# Computed density and volume per atom for crystals of two elements

This table gives calculated values, not measured ones: the density and volume per atom of 7 crystals of two elements, obtained with PBEsol+D3(BJ) in GPAW 26.7.0. Unlike the other columns, the mean atomic mass requires no calculation beyond the formula.

```
crystal     structure  density (g/cm³)  volume per atom (Å³)  mean atomic mass (u)
SiO2           rutile              4.2                   7.8                 20.03
CuO              Cccm              6.3                  10.6                 39.77
NiSi2        fluorite              5.0                  12.8                 38.29
TiSi             Cmmm              4.7                  13.5                 37.98
InRh        CsCl type             11.4                  15.8                108.86
Al2Pt    antifluorite              8.3                  16.7                 83.01
TiTe2       CdI2 type              7.2                  23.3                101.02
```

The highest density belongs to InRh (11.4 g/cm³), the lowest to SiO2 (4.2 g/cm³). A higher mean atomic mass tends to go with a higher density in this table. TiTe2 departs from this tendency: its mean atomic mass is higher than that of Al2Pt (101.02 u against 83.01 u), yet its density is lower (7.2 g/cm³ against 8.3 g/cm³). Although TiTe2 has the heavier atoms, it has the lower density. The reason is the volume per atom: 23.3 Å³ for TiTe2 against 16.7 Å³ for Al2Pt. The extra room more than offsets the extra mass. For the 3 crystals that contain silicon, the mean density comes to 4.6 g/cm³. The remaining crystals average 8.3 g/cm³.